For 10 crystals that contain zirconium, the elastic constant C12 and mean nearest-neighbour distance below were calculated with PET-MAD-S 1.6 using UPET 0.3.1.

| crystal | C12 (GPa) | mean nearest-neighbour distance (Å) |
|---|---|---|
| BaZrTe3 (P6_3/mmc) | 34.5 | 3.10 |
| ZrRh (CsCl type) | 152.2 | 2.86 |
| Ba2ZrHfSe6 (P-3m1) | 29.8 | 2.85 |
| ZrHfSi2 (P4/mmm) | 158.5 | 2.67 |
| ZrGa2Cu (P4/nmm) | 88.1 | 2.66 |
| ZrSnS4 (P-4m2) | 132.9 | 2.50 |
| ZrHf2C2N (I4mm) | 151.4 | 2.29 |
| ZrHf3Nb4N8 (P-6m2) | 140.2 | 2.23 |
| ZrC (zinc blende) | 130.2 | 2.20 |
| ZrSi4C5 (P3m1) | 95.5 | 1.92 |

Knowing the mean nearest-neighbour distance says little here about the elastic constant C12. The elastic constant C12 ranges from 29.8 GPa for Ba2ZrHfSe6 to 158.5 GPa for ZrHfSi2. The mean nearest-neighbour distance of ZrRh (2.86 Å) nearly matches that of Ba2ZrHfSe6 (2.85 Å), while the elastic constant C12 differs clearly, 152.2 GPa against 29.8 GPa.

Some of these crystals exist only on paper, and calculations of this kind do not show whether all of them can be made.